## A table of lattice parameter b, lattice parameter a and maximum zone-centre phonon frequency without LO shift for crystals of space group P2/m that contain palladium

The following table gives calculated values for the lattice parameter b, lattice parameter a and maximum zone-centre phonon frequency without LO shift of 16 crystals of space group P2/m that contain palladium. The calculations were carried out in LAMMPS 22 Jul 2025 with EAM.

| crystal | b (Å) | a (Å) | max. phonon at Γ, no LO shift (cm⁻¹) |
|---|---|---|---|
| Fe3Ag4Pd3Pt2 | 3.85 | 5.5125 | 223.7 |
| Fe3CoPd8 | 3.81 | 5.3796 | 237.3 |
| CoPd2Pt | 2.70 | 4.6410 | 247.6 |
| FeNiPd2 | 2.67 | 4.5643 | 254.7 |
| Co2AgPd | 2.69 | 4.6261 | 257.8 |
| FeCoPd2 | 2.67 | 4.5667 | 258.8 |
| CoNiPd2 | 2.67 | 4.5548 | 261.6 |
| Fe2Co2NiPd3 | 2.65 | 4.5146 | 266.9 |
| FeNiPdPt | 2.66 | 4.4738 | 267.0 |
| Ni2PdPt | 2.64 | 4.4884 | 272.1 |
| CoNiPdPt | 2.64 | 4.5088 | 273.4 |
| Fe2CoPd | 2.62 | 4.4764 | 277.1 |
| FeCo2Pd | 2.61 | 4.4756 | 282.2 |
| FeCoNiPd | 2.60 | 4.4620 | 285.8 |
| Fe3Co8Pd | 3.57 | 5.1069 | 295.9 |
| Fe2Ni8PdPt | 3.58 | 5.0619 | 299.6 |

Among these crystals, the lattice parameter b is largest for Fe3Ag4Pd3Pt2 and smallest for FeCoNiPd, with values of 3.85 Å and 2.60 Å respectively. Broadly speaking, the lattice parameter a increases with the lattice parameter b in this set, so that a larger lattice parameter b generally means a larger lattice parameter a. Not every crystal fits this picture. For FeNiPdPt the lattice parameter b is 2.66 Å, which is larger than the 2.64 Å of Ni2PdPt, but for Ni2PdPt the lattice parameter a is 4.4884 Å, and that of FeNiPdPt, 4.4738 Å, is smaller.